Computed work function, surface energy and mean nearest-neighbour distance for films that contain phosphorus

For 13 films that contain phosphorus, we calculated the work function, surface energy and mean nearest-neighbour distance with PBEsol in VASP 6.6.1, and the results are collected in the table below.

```
crystal          crystal structure    film  work function (eV)  surface energy (J/m²)  mean nearest-neighbour distance (Å)
B2PN(11-20)                    R3m  10.1 Å                4.82                   0.59                                1.639
B3P2N(100)                    Imm2   4.5 Å                5.65                   1.65                                1.654
BP(110)                zinc blende   4.8 Å                5.95                   2.21                                1.921
NiP2(001)                     C2/c   7.3 Å                5.10                   1.78                                2.172
CoP(001)                      Pnma  13.7 Å                5.08                   1.78                                2.176
Ga5SbAs2P2(100)              I-4m2   6.0 Å                4.72                   0.74                                2.418
NbP(110)                    I4_1md   5.9 Å                3.87                   2.49                                2.452
TaNbP2(010)                     Cm   8.3 Å                4.71                   3.04                                2.457
HfMoP(10-10)                 P-62m   5.9 Å                4.08                   2.51                                2.533
LuScPCl(11-20)                 R3m   7.6 Å                3.21                   1.16                                2.581
ScP(001)                 rock salt  15.8 Å                4.53                   0.89                                2.601
SnP(110)                      I4mm   5.4 Å                4.63                   0.47                                2.637
In2SbP(11-20)                 R-3m   7.9 Å                4.55                   0.59                                2.718
```

Crystals with a larger mean nearest-neighbour distance tend to have a smaller work function. For SnP(110) and NbP(110), the trend does not hold: the mean nearest-neighbour distance is 2.637 Å for SnP(110) and 2.452 Å for NbP(110), whereas the work function is 4.63 eV and 3.87 eV, respectively, so the work function of SnP(110) is larger. Of the crystals in the table, 3 contain boron. Their mean work function is 5.47 eV, whereas that of the others is 4.45 eV.